### Computed maximum atomic spin moment and gap between filled and empty levels for point defects in crystals that contain silicon

The table below lists the maximum atomic spin moment and gap between filled and empty levels of 9 point defects in crystals that contain silicon. All values were calculated with optB88-vdW in VASP 6.6.1. These calculations were performed on structures relaxed in advance with PBEsol.

| crystal | crystal structure | defect | max. spin moment of an atom (μB) | gap between filled and empty levels (eV) |
|---|---|---|---|---|
| SiGe3Sn2N8 | Cm | Sn vacancy (4-fold site), cell of 27 atoms | 0.6 | 0.03 |
| SiSn3O8 | Cmmm | N-doped, cell of 24 atoms | 0.6 | 1.05 |
| SiO2 | P3_121 | 5.56% N | 0.5 | 0.87 |
| ScInSi2O7 | C2 | N-doped, cell of 33 atoms | 0.5 | 0.74 |
| Ca3SiO5 | R3m | N-doped, cell of 27 atoms | 0.4 | 0.00 |
| Si2GeN4 | Pm | C-doped, cell of 28 atoms | 0.4 | 0.38 |
| Mg4Si2GeSnN8 | P1 | Mg vacancy (site 2 of 4), cell of 31 atoms | 0.3 | 0.00 |
| Mg2SiGeO6 | R3 | Mg-on-Ge antisite, cell of 40 atoms | 0.2 | 0.00 |
| Si3Ge3N8 | P-6 | N vacancy (next to 3 Ge), cell of 27 atoms | 0.1 | 0.00 |

For the rest of the table the mean maximum atomic spin moment was 0.5 μB, whereas for the 5 crystals that contain germanium it was 0.3 μB. The gap between filled and empty levels and the maximum atomic spin moment tended to rise together: where the gap between filled and empty levels was larger, the maximum atomic spin moment was usually larger as well. This did not hold for SiO2 with 5.56% N and the Sn vacancy in SiGe3Sn2N8. The gap between filled and empty levels of SiO2 with 5.56% N, 0.87 eV, exceeded that of the Sn vacancy in SiGe3Sn2N8, 0.03 eV, but the maximum atomic spin moment of SiO2 with 5.56% N was smaller, at 0.5 μB against 0.6 μB.